## Mean nearest-neighbour distance and bulk modulus of crystals of space group P-43m

I calculated the mean nearest-neighbour distance and bulk modulus of 11 crystals of space group P-43m with AM05, using SIESTA, and collect the results in the table below. The mean atomic mass is given for reference and comes from the chemical formula, not from any calculation.

| crystal | mean atomic mass (u) | mean nearest-neighbour distance (Å) | bulk modulus (GPa) |
|---|---|---|---|
| Cu3AgBr4 | 77.3 | 2.489 | 42 |
| Mg3ZnSe4 | 56.8 | 2.517 | 51 |
| Hg3PbS4 | 117.2 | 2.587 | 61 |
| GaB3P4 | 28.3 | 2.053 | 138 |
| NbCu3S4 | 51.5 | 2.326 | 42 |
| AlB3P4 | 22.9 | 2.060 | 135 |
| Na2Cd3Te4 | 99.3 | 2.893 | 30 |
| Hg4SeS3 | 122.2 | 2.593 | 55 |
| GaIn3P4 | 67.3 | 2.460 | 68 |
| CuAg3Br4 | 88.3 | 2.547 | 34 |
| InB3P4 | 33.9 | 2.100 | 122 |

The calculated mean nearest-neighbour distance is smallest for GaB3P4, with 2.053 Å, and largest for Na2Cd3Te4, with 2.893 Å. As a rule, though not without exception, a crystal with a larger mean nearest-neighbour distance also has a higher mean atomic mass here. I find a departure from this tendency in Mg3ZnSe4 and Cu3AgBr4. The mean nearest-neighbour distance is 2.517 Å for Mg3ZnSe4 and 2.489 Å for Cu3AgBr4, so it is larger for Mg3ZnSe4, yet the mean atomic mass of Mg3ZnSe4, 56.8 u, is lower than the 77.3 u of Cu3AgBr4. Along AlB3P4 2.060 Å, GaB3P4 2.053 Å, InB3P4 2.100 Å, where one element descends its group, the mean nearest-neighbour distance follows no single direction.